# Volume per atom, minimum optical phonon frequency, maximum zone-centre phonon frequency without LO shift and density for a set of crystals that contain sulfur

This table holds calculated volume per atom, minimum optical phonon frequency, maximum zone-centre phonon frequency without LO shift and density for 17 crystals that contain sulfur. The calculations were done in MACE at the MACE-MPA-0 level.

```
crystal       structure  volume per atom (Å³)  min. optical phonon at Γ (cm⁻¹)  max. phonon at Γ, no LO shift (cm⁻¹)  density (g/cm³)
CoPbSO             Cmcm                 18.04                          −170.48                                 322.7             7.23
GaAuS2             C2/m                 19.09                           −36.68                                 272.9             7.19
SnPb2SeS2          I4mm                 27.60                           −94.59                                 191.8             6.78
FeS           NiAs type                 12.42                           −30.03                                 272.6             5.88
AgSbSO             P3m1                 19.69                          −133.45                                 730.2             5.85
CoNiS2            P-3m1                 13.08                            11.48                                 266.6             5.77
LaLuS3             C2/m                 24.76                           −64.82                                 320.3             5.50
Zr3HfS4O4          Cmmm                 17.29                           −34.55                                 619.8             5.16
V2HgS4           spinel                 20.17                           −48.74                                 334.7             5.07
AlGaCu2Se2S2         C2                 20.66                            68.45                                 383.2             4.48
NbCrS2O2           Cmmm                 15.36                          −101.80                                 698.3             4.34
GaGeSbS4          I-4m2                 21.88                          −152.23                                 268.2             4.25
GaCdS2Cl           P2/m                 24.33                           −32.99                                 356.1             3.85
ZrNbGe2S8          Immm                 21.09                           −89.47                                 340.8             3.84
CaMnS3           P6_3mc                 20.15                          −117.54                                 348.6             3.15
Mg6CuS7            R-3m                 17.51                            23.11                                 393.3             2.94
Li8SO3            P-42m                 14.82                          −142.98                                 763.8             1.27
```

No crystal in the table exceeds the minimum optical phonon frequency of AlGaCu2Se2S2, which is 68.45 cm⁻¹, and none falls below that of CoPbSO, which is −170.48 cm⁻¹. The volume per atom does not follow the minimum optical phonon frequency in any clear way here. Averaged over the 5 crystals that contain oxygen, the minimum optical phonon frequency is −116.65 cm⁻¹. The remaining crystals give a mean of −47.00 cm⁻¹. If the table shows a negative phonon frequency, that frequency is in fact imaginary. The structure is then not stable in this form.